### A table of minimum optical phonon frequency, Poisson's ratio, elastic constant C13 and elastic constant C11 for crystals of space group R3m that contain nitrogen

This table brings together 14 crystals of space group R3m that contain nitrogen and their minimum optical phonon frequency, Poisson's ratio, elastic constant C13 and elastic constant C11. The numbers come from PET-OMAD-S calculations run in UPET.

```
crystal,min. optical phonon at Γ (cm⁻¹),Poisson's ratio,C13 (GPa),C11 (GPa)
In5As3N2,27,0.34,46.4,103.6
Hf3Ta2Nb2N7,43,0.28,227.4,446.8
Ga3InSb3N,47,0.35,47.4,88.5
Ga3In2N5,58,0.30,86.0,261.1
Sc4In3N7,66,0.25,96.1,370.0
Sc2Al2GaN5,67,0.32,94.2,282.8
Zr3Ta2Nb2N7,69,0.29,216.2,425.4
Ti3Ta2Nb2N7,73,0.30,243.0,450.6
Zr2Hf2N3,74,0.29,116.2,354.3
ZrTi4Nb3N8,76,0.27,206.2,439.3
Zr3VC2N2,124,0.24,161.3,423.6
HfTiN2,133,0.33,131.0,309.8
YAlN2,143,0.36,91.4,198.3
HfSiGe4N8,148,0.28,111.7,442.4
```

The elastic constant C13 ranges from 46.4 GPa for In5As3N2 up to 243.0 GPa for Ti3Ta2Nb2N7. A higher elastic constant C11 mostly goes with a higher elastic constant C13 here, although the trend is not strict. HfSiGe4N8 goes against this: its elastic constant C11 is higher than that of Zr3VC2N2 (442.4 GPa against 423.6 GPa), yet its elastic constant C13 is lower (111.7 GPa against 161.3 GPa). With only one element changing down its group, the elastic constant C13 wanders up and down: Ti3Ta2Nb2N7 243.0 GPa, Zr3Ta2Nb2N7 216.2 GPa, Hf3Ta2Nb2N7 227.4 GPa. Hf3Ta2Nb2N7 and HfSiGe4N8 have nearly the same elastic constant C11 (446.8 GPa and 442.4 GPa), but their elastic constant C13 differs clearly (227.4 GPa against 111.7 GPa).